## Crystals that contain mercury and their calculated elastic constant C12 and transverse speed of sound

We used VASP 6.6.1 with PBE to calculate the elastic constant C12 and transverse speed of sound of 12 crystals that contain mercury, and the table summarizes what came out.

| crystal | structure | C12 (GPa) | transverse speed of sound (km/s) |
|---|---|---|---|
| HgTe | P3_121 | 1.4 | 0.9 |
| HgTe | P3_221 | 1.5 | 1.0 |
| Hg3TeS2 | I-4m2 | 26.0 | 1.3 |
| CdHg2Te3 | P3m1 | 26.1 | 1.4 |
| CdHg2Te2Se | P3m1 | 29.1 | 1.4 |
| MgHgTeSe | R3m | 30.1 | 1.6 |
| Zn2HgTe2S | P3m1 | 30.8 | 1.7 |
| ZnHgSe2 | P3m1 | 36.7 | 1.7 |
| Zn3HgSe4 | P3m1 | 38.4 | 1.9 |
| HgSiSbN | P3m1 | 41.1 | 1.9 |
| CdHgS2 | R3m | 41.3 | 1.7 |
| YHg | CsCl type | 53.6 | 1.7 |

At one end of the range sits YHg, whose elastic constant C12 is 53.6 GPa, and at the other end sits HgTe (P3_121), with 1.4 GPa. On the whole, crystals with a higher elastic constant C12 also tend to have a higher transverse speed of sound, although the trend is not without exceptions. YHg and Zn3HgSe4 go against this tendency: with an elastic constant C12 of 53.6 GPa, YHg exceeds Zn3HgSe4 (38.4 GPa) in this respect, yet its transverse speed of sound, 1.7 km/s, is lower than that of Zn3HgSe4, 1.9 km/s. Taken as a group, the 7 crystals that contain tellurium average 20.7 GPa in elastic constant C12, against 42.2 GPa for all other entries. These calculations do not establish that all the crystals can be made, and some of them exist only on paper.